# Table of ionisation energy and electron affinity for films with (100) faces

Listed are 10 films with (100) faces with their ionisation energy and electron affinity, as calculated in CP2K with PBEsol. The structures used here came from an earlier relaxation with HSE06.

\begin{tabular}{lrrrr}
\hline
crystal & crystal structure & film & ionisation energy (eV) & electron affinity (eV) \\
\hline
Ba2Cu2O3(100) & C2/m & 19.4 Å & 3.4 & 1.716 \\
TeO2(100) & P2\_12\_12\_1 & 6.4 Å & 6.4 & 3.795 \\
SrAlGaSe4(100) & P4/nbm & 7.7 Å & 6.2 & 3.861 \\
HfO2(100) & P2\_1/c & 15.1 Å & 7.5 & 3.725 \\
ZnCd4Te4Se(100) & I-4m2 & 6.7 Å & 5.2 & 3.902 \\
Zn2GeSnAs4(100) & I-4 & 5.7 Å & 4.7 & 4.527 \\
Sr3SiO(100) & Pnma & 7.1 Å & 1.8 & 1.508 \\
TaZn2N3(100) & Cmc2\_1 & 14.6 Å & 5.7 & 3.415 \\
CdHg2Se2S(100) & Cmc2\_1 & 12.8 Å & 5.5 & 4.719 \\
Cd4HgTe4Se(100) & Imm2 & 6.8 Å & 5.2 & 3.866 \\
\hline
\end{tabular}

The electron affinity and the ionisation energy did not follow each other in any clear way here. The ionisation energy ranged from 1.8 eV for Sr3SiO(100) to 7.5 eV for HfO2(100).